For 14 crystals of space group P6/mmm, the table gives the density of states near the Fermi level and mean nearest-neighbour distance as calculated with PBE. The calculations were run in SIESTA 5.4.2.

| crystal | DOS within 0.2 eV of the Fermi level (states/eV per atom) | mean nearest-neighbour distance (Å) |
|---|---|---|
| HfB2 | 0.10 | 2.05 |
| ZrB2 | 0.10 | 2.07 |
| LaGa2 | 0.54 | 2.79 |
| TiB2 | 0.14 | 1.97 |
| CaZn2 | 0.63 | 2.78 |
| NaCu2 | 0.28 | 2.60 |
| LaPd2 | 0.59 | 2.83 |
| Ti | 0.95 | 2.71 |
| NbSi2 | 0.51 | 2.58 |
| WB2 | 0.47 | 1.98 |
| CaCu5 | 0.42 | 2.58 |
| NdRu3Si2 | 1.01 | 2.58 |
| BaPt5 | 0.68 | 2.81 |
| ScP2 | 0.48 | 2.56 |

On the whole, the mean nearest-neighbour distance tends to be larger where the density of states near the Fermi level is higher. NdRu3Si2 and LaGa2 go against this. The density of states near the Fermi level of NdRu3Si2 is higher (1.01 states/eV per atom against 0.54 states/eV per atom), but its mean nearest-neighbour distance is smaller than that of LaGa2 (2.58 Å against 2.79 Å). Taking the 4 crystals that contain boron on their own, their density of states near the Fermi level averages 0.20 states/eV per atom, against 0.61 states/eV per atom for the rest.